We calculated the density of states near the Fermi level and defect formation energy of 7 point defects in crystals that contain nitrogen with PBE in VASP. The results are collected in the table below.

```
crystal   crystal structure                                                                  defect  DOS within 0.4 eV of the Fermi level (states/eV per atom)  defect formation energy (eV)
Zr2HfN3               P-3m1                              N vacancy (next to 6 Zr), cell of 23 atoms                                                      0.354                           3.1
Ta2NbVN4                 Cm                        V-on-Ta antisite (site 1 of 2), cell of 24 atoms                                                      0.138                           0.1
Ga2AsN                  R3m                                       Cu interstitial, cell of 29 atoms                                                      0.166                           1.2
TaNbN2                P-3m1  Ta vacancy, +1.2% biaxial strain in the (0001) plane, cell of 31 atoms                                                      0.255                           1.2
TiTaN2                P-3m1                                             N vacancy, cell of 35 atoms                                                      0.568                           3.3
WMoN2              P6_3/mmc                                      Mo-on-W antisite, cell of 32 atoms                                                      0.423                          -0.6
ZrTiN2                 R-3m                                     Ti-on-Zr antisite, cell of 32 atoms                                                      0.398                           0.1
```

The density of states near the Fermi level is highest for the N vacancy in TiTaN2, at 0.568 states/eV per atom, and lowest for the V-on-Ta antisite in Ta2NbVN4, at 0.138 states/eV per atom. Knowing the defect formation energy of a crystal in this table does not tell us much about its density of states near the Fermi level. All defects here carry no charge. Their energies refer to atoms exchanged with the pure elements.